Crystals of three elements: volume per atom, elastic constant C13 and elastic constant C12

This exercise uses 12 crystals of three elements. Their volume per atom, elastic constant C13 and elastic constant C12 come from calculations with r2SCAN in the unnamed plane-wave code.

| crystal | structure | volume per atom (Å³) | C13 (GPa) | C12 (GPa) |
|---|---|---|---|---|
| VWC | I-4m2 | 11.79 | 159 | 140.42 |
| Ti3SiC2 | P6_3/mmc | 12.01 | 104 | 89.51 |
| Ta2Al5Rh | P4/mmm | 15.59 | 100 | 143.49 |
| ZrZnN2 | P3m1 | 12.28 | 94 | 137.12 |
| Sr2Ti2O5 | P4/mmm | 13.02 | 75 | 137.22 |
| LiAg3O2 | R-3m | 16.19 | 71 | 70.45 |
| Cd5Se2S3 | I-4m2 | 26.72 | 51 | 35.57 |
| Li8TiO6 | P6_3cm | 9.43 | 47 | 50.90 |
| Li8SnO6 | P6_3cm | 9.82 | 44 | 56.16 |
| Si2GeSn | P31m | 24.08 | 26 | 40.91 |
| KClO3 | R3m | 16.19 | 15 | 14.10 |
| LiNbCl3 | P6_3/mmc | 28.15 | 12 | 35.59 |

The elastic constant C13 ranges from 12 GPa for LiNbCl3 to 159 GPa for VWC. There is a trend. A higher elastic constant C12 tends to go with a higher elastic constant C13.

Not every pair follows the trend. Take Sr2Ti2O5 and Ti3SiC2, with an elastic constant C12 of 137.22 GPa and 89.51 GPa. The elastic constant C13 values are 75 GPa and 104 GPa. So the elastic constant C13 of Sr2Ti2O5 is lower, against the trend. Likewise, Li8SnO6 does not follow the trend when set beside Cd5Se2S3. It has a higher elastic constant C12 (56.16 GPa against 35.57 GPa). Yet its elastic constant C13 is lower (44 GPa against 51 GPa).